## Computed lattice parameter a and band gap for crystals of space group P4/nmm that contain sulfur

Listed below are 6 crystals of space group P4/nmm that contain sulfur together with their lattice parameter a and band gap. These values were obtained from calculations with HSE06 performed in VASP.

```json
[
  {"crystal": "CsRbS", "a (Å)": 5.316, "band gap (eV)": 2.83},
  {"crystal": "ZrS", "a (Å)": 3.572, "band gap (eV)": 0.00},
  {"crystal": "RbKS", "a (Å)": 5.008, "band gap (eV)": 3.11},
  {"crystal": "Pb2SeS", "a (Å)": 4.299, "band gap (eV)": 0.80},
  {"crystal": "RbLiS", "a (Å)": 4.409, "band gap (eV)": 3.85},
  {"crystal": "ZrSO", "a (Å)": 3.580, "band gap (eV)": 1.62}
]
```

Among these crystals, ZrS had the smallest lattice parameter a (3.572 Å) and CsRbS the largest (5.316 Å). On the whole, the lattice parameter a increased with the band gap, so that crystals with a larger band gap mostly had a larger lattice parameter a.

An exception to this tendency was RbLiS: its band gap was larger than that of CsRbS (3.85 eV against 2.83 eV), yet its lattice parameter a was smaller (4.409 Å against 5.316 Å). Separating the 3 crystals that contain rubidium from the others gave a mean lattice parameter a of 4.911 Å for the former and 3.817 Å for the latter.